Summary of minimum direct gap, ionisation energy and electron affinity for films with (001) faces that contain sulfur

Listed below are 17 films with (001) faces that contain sulfur together with their minimum direct gap, ionisation energy and electron affinity. These values were obtained from PBE calculations in Quantum ESPRESSO.

```
crystal         crystal structure                     film  minimum direct gap (eV)  ionisation energy (eV)  electron affinity (eV)
SrPbS2(001)                     –  12 Å, Pb at the surface                    1.463                     4.7                     3.2
CoSbS(001)                  P2_13                   11.7 Å                    0.220                     4.7                     4.5
OsS2(001)                    Pa-3                    8.5 Å                    0.468                     4.8                     4.4
La2SO6(001)                  C2/c                   16.1 Å                    3.965                     4.9                     1.1
BiS2(001)                    C2/m                   13.2 Å                    1.430                     5.1                     3.9
PtSiS(001)                  P2_13                    5.8 Å                    1.161                     5.5                     4.6
CdSbS2Cl(001)                Pnma                    6.4 Å                    1.192                     5.6                     4.4
MgS(001)                rock salt                   10.4 Å                    3.225                     5.6                     2.7
BaAg2SnS4(001)               I222                    4.2 Å                    1.916                     5.7                     3.8
Hf2S3O(001)                  P2_1                    6.6 Å                    1.686                     5.9                     4.2
SrMgS2(001)                     –  12 Å, Mg at the surface                    1.877                     6.0                     4.3
KSClO3(001)                     –    7 Å, S at the surface                    2.178                     6.1                     3.9
Ti3S2O4(001)                    –    9 Å, S at the surface                    0.728                     6.1                     5.5
Zr5S2O8(001)                    –   14 Å, S at the surface                    2.214                     6.8                     4.6
Ge5S2O8(001)                    –    9 Å, S at the surface                    1.490                     6.9                     5.5
Li2SO4(001)                P2_1/c                    8.0 Å                    5.732                     7.0                     1.3
Si5S2O8(001)                    –    9 Å, S at the surface                    2.934                     7.1                     4.2
```

The minimum direct gap ranges from 0.220 eV for CoSbS(001) to 5.732 eV for Li2SO4(001). The data indicate that electron affinity and minimum direct gap tend to move in opposite directions. A larger electron affinity is mostly accompanied by a smaller minimum direct gap. One exception is Zr5S2O8(001), compared with BiS2(001). Although the electron affinity of Zr5S2O8(001) is larger (4.6 eV against 3.9 eV), its minimum direct gap (2.214 eV) is larger than that of BiS2(001) (1.430 eV).